**Carbon-doped crystals and their distance to the site's neighbours, substitution energy and change in volume per atom**

Here are 8 carbon-doped crystals. The columns show distance to the site's neighbours, substitution energy and change in volume per atom. These are calculated values. The method is MACE-MPA-0, and the program is MACE 0.3.16.

| crystal | crystal structure | defect | mean distance to neighbours (Å) | substitution energy (eV) | change in volume (%) |
|---|---|---|---|---|---|
| NaLiAsPN4 | I-4 | C-doped, cell of 32 atoms | 1.7984 | 2.8 | 1.9 |
| YSc7N8 | P2/m | C-doped, cell of 32 atoms | 2.2992 | 3.5 | 1.1 |
| Si2GeN4 | Imma | C-doped, cell of 28 atoms | 1.8972 | 2.6 | 1.0 |
| Sc2InN3 | Immm | C-doped, cell of 30 atoms | 2.2934 | 2.9 | 0.9 |
| YSc2N3 | Immm | C-doped, cell of 30 atoms | 2.3622 | 3.5 | 0.8 |
| AlGa3P2N2 | P3m1 | C-doped, cell of 32 atoms | 2.0333 | 2.2 | 0.0 |
| YB2 | P6/mmm | C-doped, cell of 24 atoms | 1.8355 | 0.5 | -1.6 |
| Ga3In4AsP6 | Cm | C-doped, cell of 28 atoms | 2.1833 | 2.7 | -3.2 |

C-doped YSc2N3 has the largest distance to the site's neighbours in the table, at 2.3622 Å. C-doped NaLiAsPN4 has the smallest, at 1.7984 Å. The distance to the site's neighbours and the substitution energy tend to rise together. A larger distance to the site's neighbours usually comes with a higher substitution energy. Some crystals may not follow. Not every pair fits. C-doped AlGa3P2N2 has the larger distance to the site's neighbours, 2.0333 Å compared with 1.7984 Å for C-doped NaLiAsPN4. Its substitution energy, 2.2 eV, is lower than the 2.8 eV of C-doped NaLiAsPN4. 3 of the crystals contain scandium. Their mean distance to the site's neighbours is 2.3183 Å. For the others it is 1.9495 Å. Defects are treated as neutral. Any atom added or removed is exchanged with its pure element.